Computed maximum atomic spin moments of crystals that contain oxygen

We calculated the maximum atomic spin moments of 8 crystals that contain oxygen. The method was WC, and the program was SIESTA. The results are in the table. The crystal structures had been relaxed with PBE before these calculations. The mean atomic mass was not a result of the calculations. It followed from the formula.

```
crystal,structure,mean atomic mass (u),max. spin moment of an atom (μB)
Mn2CdO4,Fddd,40.90,3.6
MgMn2O4,Fddd,28.31,3.6
HfFe2PbO6,R32,59.34,3.2
Cs6Cr2O5,Cm,75.50,2.1
Ba2ZrRuO6,Fm-3m,56.29,1.3
CrHg2O4,I4/mmm,73.88,1.0
VSeO5,Pnma,29.99,1.0
VWO5,Pmn2_1,44.97,0.8
```

No clear pattern connected mean atomic mass with maximum atomic spin moment among these crystals.